Using GPAW 26.7.0, I obtained the work function, mean nearest-neighbour distance and layer spacing of 8 sheets that contain niobium at the PBE+D3(BJ) level. These calculated values are listed in the table.

| crystal | form | work function (eV) | mean nearest-neighbour distance (Å) | layer spacing (Å) |
|---|---|---|---|---|
| Nb2CS2 | 3 layers | 5.61 | 2.3254 | 8.4644 |
| Nb3Br8 | 3 layers | 4.40 | 2.6215 | 6.4485 |
| NbSnS4 | 2 layers | 5.69 | 2.4745 | 5.6348 |
| HfNbSe4 | 2 layers | 5.01 | 2.6180 | 6.0800 |
| NbSnSe2S2 | 2 layers | 5.52 | 2.5265 | 5.7809 |
| NbS2 | turned 180°, S over a hollow | 6.12 | 2.4654 | 5.8017 |
| NbSbC2 | parallel, Sb over Nb | 4.73 | 2.0953 | 6.1938 |
| NbWO4 | 2 layers | 7.20 | 2.0349 | 4.9561 |

On the whole, the work function falls as the layer spacing rises: where the layer spacing is larger, the work function is mostly smaller. This does not hold for Nb2CS2 and HfNbSe4. Although Nb2CS2 has the larger layer spacing (8.4644 Å against 6.0800 Å), its work function (5.61 eV) is larger than that of HfNbSe4 (5.01 eV). Of the crystals in the table, NbWO4 has the largest work function, 7.20 eV, and Nb3Br8 has the smallest, 4.40 eV.